Listed here are 16 crystals of space group Im-3m together with their formation energy and Young's modulus. The values were computed with PET-MAD-S 1.6 in UPET.

| crystal | formation energy (eV/atom) | Young's modulus (GPa) |
|---|---|---|
| La4Mg3Zn | −0.153 | 39.90 |
| Y3BiCl12 | −2.192 | 37.80 |
| Cs3RbI4 | −1.888 | 19.73 |
| LiMg7 | −0.011 | 45.91 |
| Ta7Nb | 0.000 | 88.04 |
| Li7Mg | −0.011 | 14.40 |
| ZrV3Rh12 | −0.493 | 333.14 |
| NbV3Rh12 | −0.451 | 345.67 |
| Cs3RbBr4 | −2.114 | 23.60 |
| Cs4SnPb3I12 | −1.290 | 18.94 |
| Cs3RbAu4 | −0.324 | 19.47 |
| Y3ScCu4 | −0.226 | 90.93 |
| YSc3Cu4 | −0.255 | 101.98 |
| Ga3Ir4Si | −0.413 | 67.05 |
| Li3Mg5 | −0.040 | 41.63 |
| Lu3ScAg4 | −0.306 | 87.54 |

The formation energy ranges from −2.192 eV/atom for Y3BiCl12 to 0.000 eV/atom for Ta7Nb. No clear connection between the formation energy and the Young's modulus is apparent in these data. A mean formation energy of −1.404 eV/atom is found for the 4 crystals that contain caesium, and one of −0.379 eV/atom for the others.